**Computed volume per atom and effective electron mass of crystals that contain aluminium**

We calculated volume per atom and effective electron mass for 11 crystals that contain aluminium. The method was PBEsol and the program was GPAW 26.7.0. The results are collected in the table below.

| crystal | structure | volume per atom (Å³) | electron mass (mₑ) |
|---|---|---|---|
| Al5Sb4P | Imm2 | 27.13 | 0.396 |
| LiAlH4 | I4_1/a | 8.45 | 0.486 |
| Al2In6SbAsP6 | Cm | 25.25 | 0.068 |
| AlInCu2O4 | P-3m1 | 11.79 | 0.528 |
| La2ScAlO6 | P4/mmm | 11.94 | 0.561 |
| TaNbAl2O8 | Cm | 11.89 | 1.415 |
| La2YAlO6 | P4/mmm | 13.21 | 0.631 |
| Al2InSb3 | I-4m2 | 30.71 | 0.057 |
| AlGaCu2O4 | C2/m | 10.61 | 0.511 |
| Al2S3 | R-3c | 17.14 | 0.449 |
| Al2Te3 | R3 | 30.82 | 0.288 |

Of all the crystals here, Al2Te3 has the largest volume per atom, with 30.82 Å³. The smallest volume per atom is found for LiAlH4, with 8.45 Å³. The effective electron mass and the volume per atom tend to move in opposite directions. A crystal with a larger effective electron mass usually has a smaller volume per atom. La2YAlO6 and LiAlH4 go against this tendency. La2YAlO6 has the larger effective electron mass of the two (0.631 mₑ and 0.486 mₑ), but its volume per atom of 13.21 Å³ is larger than that of LiAlH4, which is 8.45 Å³. For the volume per atom, a mean of 27.70 Å³ holds for the 3 crystals that contain antimony, and a mean of 14.48 Å³ for the others.